This entry gives band gap and density for 10 crystals of space group Cmcm that contain oxygen. The values come from PBE calculations in VASP 6.6.1.

```
crystal    band gap (eV)  density (g/cm³)
MgGe2O5            2.131              4.7
MgV2O4             0.000              4.7
TaInO4             2.925              6.4
SrCaTi2O6          2.039              4.5
VCrO4              0.646              3.9
Al2O3              4.259              4.0
VFeO4              0.000              3.8
InCd2O             0.000              7.4
Ni2CuO3            0.000              6.6
CaTi2O4            0.000              4.3
```

Crystals that contain vanadium number 3. On average their band gap is 0.215 eV. For the remaining crystals it is 1.622 eV. In this table, density and band gap show no clear relation.